## Crystals that contain selenium: computed minimum direct gap and volume per atom

This memo covers 18 crystals that contain selenium. For each one the table gives minimum direct gap and volume per atom, as calculated with LDA in SIESTA 5.4.2.

| crystal | minimum direct gap (eV) | volume per atom (Å³) |
|---|---|---|
| Mg5TeSe2S2 (Imm2) | 1.843 | 25.7 |
| Li2AgPSe4 (I-42m) | 1.475 | 22.1 |
| Mg3TeSeS (P3m1) | 1.468 | 26.8 |
| HfSnSe2S2 (P3m1) | 1.244 | 23.0 |
| WMoSe3S (P3m1) | 1.130 | 18.9 |
| MgPbTeSe (R3m) | 0.980 | 26.6 |
| MgZn3Cd3Se7 (R3m) | 0.876 | 24.9 |
| ScGeSe2I (I-4m2) | 0.845 | 29.0 |
| MgCdSe2 (P-3m1) | 0.782 | 21.1 |
| BaSe2 (I4/mmm) | 0.738 | 30.4 |
| HgPbSeS (P3m1) | 0.712 | 31.4 |
| MgSnSeS (R3m) | 0.663 | 22.1 |
| AlGaCu2Se4 (I-4) | 0.639 | 21.4 |
| Mo4TeSe5S2 (P3m1) | 0.532 | 19.5 |
| MgIn4CdSe8 (F-43m) | 0.487 | 25.7 |
| ZrHf3Se3S5 (Pm) | 0.279 | 21.5 |
| Zn2Cd4Te3Se3 (P3m1) | 0.215 | 27.8 |
| Pb2SeS (R-3m) | 0.192 | 26.7 |

Knowing the minimum direct gap of a crystal here tells you little about its volume per atom. For minimum direct gap, the range runs from 0.192 eV for Pb2SeS up to 1.843 eV for Mg5TeSe2S2. One thing to remember: with LDA, volumes are usually a bit smaller than measured, and densities a bit higher. Calculations like these do not tell us whether every one of these crystals can actually be made, and some exist only on paper.